## Crystals of space group Pm-3m and their maximum zone-centre phonon frequency without LO shift and longitudinal speed of sound

Below are 12 crystals of space group Pm-3m with their maximum zone-centre phonon frequency without LO shift and longitudinal speed of sound. The values come from calculations with MACE-MPA-0, run in MACE 0.3.16.

| crystal | max. phonon at Γ, no LO shift (cm⁻¹) | longitudinal speed of sound (km/s) |
|---|---|---|
| Cd3PbTe4 | 93.69 | 3.0 |
| La3YN | 142.06 | 3.8 |
| Hf4O | 366.60 | 4.0 |
| La3AlN | 206.51 | 4.3 |
| Cr3InN | 290.16 | 5.2 |
| YSc3N | 228.59 | 5.3 |
| Ti3InC | 390.72 | 6.1 |
| Ti4O | 381.13 | 6.5 |
| ZrV3N4 | 579.26 | 7.5 |
| CeB6 | 1316.75 | 7.8 |
| Ti3AlC | 558.30 | 8.0 |
| Ti4C3N | 601.67 | 10.7 |

The longitudinal speed of sound is highest for Ti4C3N (10.7 km/s) and lowest for Cd3PbTe4 (3.0 km/s). Crystals with a higher longitudinal speed of sound mostly have a higher maximum zone-centre phonon frequency without LO shift. One exception is YSc3N. It has a higher longitudinal speed of sound than Hf4O (5.3 km/s against 4.0 km/s), but a lower maximum zone-centre phonon frequency without LO shift (228.59 cm⁻¹ against 366.60 cm⁻¹).